### Point defects in crystals that contain zirconium and their calculated defect formation energy and maximum gap near the Fermi level

The table below gives the defect formation energy and maximum gap near the Fermi level of 9 point defects in crystals that contain zirconium, as calculated with PBEsol in Quantum ESPRESSO.

```
crystal    crystal structure                                                      defect  defect formation energy (eV)  max. gap near the Fermi level (eV)
ZrHfSi2O8              I-4m2                   O vacancy (site 2 of 2), cell of 35 atoms                         5.745                               2.599
Ba2ZrSnO6               I4/m                         Zr-on-Ba antisite, cell of 30 atoms                         2.114                               1.660
Zr3TiO8                I-42m           Ti-on-Zr antisite (4-fold site), cell of 24 atoms                         1.379                               3.115
ZrTiPb2O6               P4mm           Zr-on-Pb antisite (site 2 of 2), cell of 30 atoms                        −1.746                               2.448
Zr2HfS6                    –  S vacancy (next to 1 Hf and 2 Zr), sheet, cell of 26 atoms                         3.070                               1.351
Ba2ZrTiO6              Fm-3m                                Ba vacancy, cell of 29 atoms                         8.947                               2.266
ZrHf2TiO8              P-42m                   O vacancy (3-fold site), cell of 23 atoms                         6.006                               2.648
Li2ZrF6                P-31m                                Li vacancy, cell of 26 atoms                         7.439                               6.758
ZrTi3O8                   Cm                   O vacancy (site 2 of 8), cell of 35 atoms                         5.680                               2.150
```

Within this set of crystals, the defect formation energy shows no evident dependence on the maximum gap near the Fermi level.